Worked example: outward shift of the neighbours, maximum shift of a host atom and defect formation energy of point defects in crystals that contain iridium

All the values in the table below come from calculations, not measurements: PET-MAD-S 1.6 in UPET 0.3.1 was used to work out the outward shift of the neighbours, maximum shift of a host atom and defect formation energy of 9 point defects in crystals that contain iridium.

| crystal | crystal structure | defect | mean outward shift of neighbours (Å) | max. shift of a host atom (Å) | defect formation energy (eV) |
|---|---|---|---|---|---|
| IrRu | Cm | Ir-on-Ru antisite (site 4 of 5), cell of 30 atoms | 0.0 | 0.01 | -0.05 |
| CuIr | WC type | Cu vacancy, cell of 35 atoms | 0.0 | 0.03 | 1.48 |
| Ir3W | P6_3/mmc | W vacancy, cell of 23 atoms | 0.0 | 0.03 | 1.67 |
| Ir | fcc | Ir vacancy, cell of 35 atoms | 0.0 | 0.04 | 1.64 |
| Al4CoIr | P4/mmm | Ir vacancy, cell of 23 atoms | 0.0 | 0.09 | 3.21 |
| Al5Cu4Ir | P4/m | Cu vacancy, cell of 29 atoms | -0.1 | 0.10 | 0.08 |
| LaIn5Ir | P4/mmm | La vacancy, cell of 27 atoms | -0.1 | 0.14 | 3.00 |
| Zr2Ir | I4/mcm | Zr vacancy, cell of 23 atoms | 0.0 | 0.46 | 2.48 |
| Sc4Al2CuIr | R-3m | Sc vacancy (next to 4 Al, 3 Cu and 1 Ir), +0.5% biaxial strain in the (0001) plane, cell of 31 atoms | -0.6 | 1.10 | 1.87 |

As a rule, crystals with a larger maximum shift of a host atom have a smaller outward shift of the neighbours, though there are exceptions. Compared with the Cu vacancy in Al5Cu4Ir, the Zr vacancy in Zr2Ir has the larger maximum shift of a host atom (0.46 Å against 0.10 Å), yet its outward shift of the neighbours of 0.0 Å is larger than the -0.1 Å of the Cu vacancy in Al5Cu4Ir. The maximum shift of a host atom ranges from 0.01 Å for the Ir-on-Ru antisite in IrRu up to 1.10 Å for the Sc vacancy in Sc4Al2CuIr.

Here the defects carry no charge, and atoms are taken from or given to the pure elements.